Calculated electron affinity, ionisation energy and band gap of sheets that contain selenium

The table lists the electron affinity, ionisation energy and band gap of 9 sheets that contain selenium, calculated with WC in SIESTA 5.4.2. These calculations start from structures relaxed with another method, PBE.

| crystal | electron affinity (eV) | ionisation energy (eV) | band gap (eV) |
|---|---|---|---|
| SnSeS | 5.287 | 6.224 | 0.94 |
| Bi2TeSe2 | 5.033 | 6.084 | 1.05 |
| Ga2SeS | 3.943 | 5.954 | 2.01 |
| Bi3SbTe2Se4 | 4.989 | 5.890 | 0.90 |
| GaSe | 4.012 | 5.809 | 1.80 |
| BiSbTeSe2 | 4.976 | 5.792 | 0.82 |
| BiSb3Te2Se4 | 4.952 | 5.756 | 0.80 |
| Sb2TeSe2 | 4.901 | 5.644 | 0.74 |
| AlGaIn2Te2Se2 | 4.540 | 5.029 | 0.49 |

- The band gap ranges from 0.49 eV for AlGaIn2Te2Se2 to 2.01 eV for Ga2SeS.
- As a tendency, the band gap grows with the ionisation energy across these crystals.
- Compare SnSeS and Ga2SeS: the ionisation energy is 6.224 eV for SnSeS and 5.954 eV for Ga2SeS, yet the band gap of SnSeS, 0.94 eV, is smaller than that of Ga2SeS, 2.01 eV.
- GaSe and BiSbTeSe2 have nearly the same ionisation energy, 5.809 eV and 5.792 eV, but clearly different band gap: 1.80 eV against 0.82 eV.
- A mean band gap of 0.80 eV holds for the 6 crystals that contain tellurium, and a mean of 1.58 eV for all others.